### The densities of states near the Fermi level of crystals that contain aluminium

With PBE in GPAW 26.7.0, the densities of states near the Fermi level were calculated for 16 crystals that contain aluminium, and the table collects the results. All structures used here had previously been relaxed with LDA. No calculation is needed for the mean atomic mass, which follows from the formula.

| crystal | structure | mean atomic mass (u) | DOS within 0.2 eV of the Fermi level (states/eV per atom) |
|---|---|---|---|
| LiAlPbP2 | Pmmm | 60.6 | 0.39 |
| AlInO3 | cubic perovskite | 38.0 | 0.22 |
| TiAl3 | I4/mmm | 32.2 | 0.42 |
| TiNbAl6 | C2/m | 37.8 | 0.32 |
| AlInSbN | R3m | 69.4 | 0.24 |
| TiTaAl4 | Amm2 | 56.1 | 0.41 |
| AlCuPbAs2 | Pmmm | 89.5 | 0.36 |
| AlAuPbAs2 | Pmmm | 116.2 | 0.34 |
| Al2Co | Cmmm | 37.6 | 0.42 |
| Al5Cu | P2/m | 33.1 | 0.39 |
| AlRe2B2 | Cmmm | 84.2 | 0.30 |
| Al6CuIrMo | I4mm | 57.1 | 0.40 |
| BeAl | WC type | 18.0 | 0.37 |
| ZnAl4Pt | I422 | 61.4 | 0.35 |
| KYAl8 | C2/m | 34.4 | 0.28 |
| LiAlPbAs2 | Pmmm | 78.2 | 0.46 |

The values of mean atomic mass and density of states near the Fermi level in the table appear unrelated. The density of states near the Fermi level of LiAlPbAs2, 0.46 states/eV per atom, is the highest in the table, and that of AlInO3, 0.22 states/eV per atom, is the lowest. Calculations of this kind do not show whether all of these crystals can be made, and some exist only on paper.